Below are 7 films with (0001) faces that contain nitrogen. For each, the table gives band gap, ionisation energy and mean nearest-neighbour distance as calculated with PBE in Quantum ESPRESSO 7.5.

| crystal | crystal structure | film | band gap (eV) | ionisation energy (eV) | mean nearest-neighbour distance (Å) |
|---|---|---|---|---|---|
| Si15Sb2N18(0001) | – | 7 Å, Sb at the surface | 1.491 | 5.207 | 1.80 |
| ScAl2N3(0001) | P-3m1 | 12.7 Å | 2.627 | 4.074 | 2.01 |
| Si3N4(0001) | – | 7 Å, N at the surface | 1.876 | 5.758 | 1.69 |
| Si15As2N18(0001) | – | 7 Å, As at the surface | 1.157 | 5.328 | 1.80 |
| Sn3N4(0001) | P6_3/m | 3.5 Å | 1.144 | 6.058 | 2.04 |
| Si15P2N18(0001) | – | 7 Å, P at the surface | 1.469 | 5.785 | 1.72 |
| AlN(0001) | P6_3/mmc | 12.6 Å | 3.227 | 5.269 | 1.92 |

The band gap mostly runs against the ionisation energy. A higher ionisation energy tends to mean a smaller band gap. Compare Si3N4(0001) with Si15Sb2N18(0001). Si3N4(0001) has the higher ionisation energy (5.758 eV against 5.207 eV), but its band gap is larger (1.876 eV against 1.491 eV). Sn3N4(0001) has the highest ionisation energy in the table, 6.058 eV. ScAl2N3(0001) has the lowest ionisation energy, 4.074 eV. Compare Si15Sb2N18(0001) with AlN(0001). Ionisation energy: 5.207 eV and 5.269 eV, nearly the same. Band gap: 1.491 eV and 3.227 eV, clearly different.